Mean nearest-neighbour distance and minimum optical phonon frequency in crystals of space group P3m1

Here we collect the mean nearest-neighbour distance and minimum optical phonon frequency of 9 crystals of space group P3m1. The values come from calculations with r2SCAN+D3(BJ)-ATM, run in the unnamed plane-wave code.

```
crystal  mean nearest-neighbour distance (Å)  min. optical phonon at Γ (cm⁻¹)
Zn2SeS                                  2.36                             46.5
Al4Se3S                                 2.41                             20.8
GaAlP2                                  2.36                             95.6
GeSeS                                   2.47                            149.5
ScInN2                                  2.11                            127.3
Al2SbAs                                 2.52                             38.6
GaAlSb2                                 2.65                             45.8
HfSeS                                   2.58                            115.1
WMoSeS3                                 2.43                             24.7
```

The mean nearest-neighbour distance and the minimum optical phonon frequency show no clear relation in this table. The minimum optical phonon frequency ranges from 20.8 cm⁻¹ for Al4Se3S to 149.5 cm⁻¹ for GeSeS.